Formation energy and electron mean free path at 300 K of crystals that contain boron

Calculated formation energy and electron mean free path at 300 K are given for 8 crystals that contain boron. The calculations were done with r2SCAN in the unnamed code.

```
crystal  structure  formation energy (eV/atom)  electron mean free path at 300 K (nm)
ZrB2        P6/mmm                       −1.07                                   47.1
TiB2        P6/mmm                       −1.12                                   37.4
LaB6         Pm-3m                       −0.63                                   24.0
SrPt6B2     P6/mmm                       −0.62                                   19.7
Nb3B2       P4/mbm                       −0.72                                   17.6
ZrVB2       P4/mmm                       −0.29                                    9.1
TaB2      I4_1/amd                       −0.67                                    7.0
Ti3AlB       Pm-3m                       −0.45                                    3.6
```

The electron mean free path at 300 K and the formation energy tend to move in opposite directions. A longer electron mean free path at 300 K is mostly found with a lower formation energy. LaB6 is an exception. Its electron mean free path at 300 K is longer than that of Nb3B2 (24.0 nm against 17.6 nm). Yet its formation energy, −0.63 eV/atom, is higher than that of Nb3B2, −0.72 eV/atom.